For 6 films with (001) faces I ran WC calculations in PySCF 2.15.1. The table shows the resulting ionisation energy, electron affinity and band gap. I took the crystal structures from an earlier relaxation with PBEsol and did not relax them again.

```
crystal           crystal structure                     film  ionisation energy (eV)  electron affinity (eV)  band gap (eV)
KH(001)                           –   11 Å, K at the surface                    4.01                     0.7          3.309
BaSe(001)                 rock salt                   16.4 Å                    4.30                     2.5          1.834
CsKH2(001)                        –  11 Å, Cs at the surface                    1.86                     0.4          1.460
PbTe(001)                 rock salt                   19.3 Å                    4.57                     3.8          0.810
SnTe(001)                 rock salt                   12.6 Å                    4.06                     3.7          0.357
Rh4SbAs3Te4(001)                  –  12 Å, Sb at the surface                    4.86                     4.7          0.207
```

I get the largest band gap for KH(001), 3.309 eV, and the smallest band gap for Rh4SbAs3Te4(001), 0.207 eV. In general, the electron affinity goes down as the band gap goes up. Where the band gap is larger, the electron affinity tends to be smaller. One case that doesn't fit is KH(001) compared with CsKH2(001). The band gap of KH(001) is 3.309 eV and that of CsKH2(001) is 1.460 eV, but the electron affinity of KH(001) (0.7 eV) is larger than the 0.4 eV of CsKH2(001).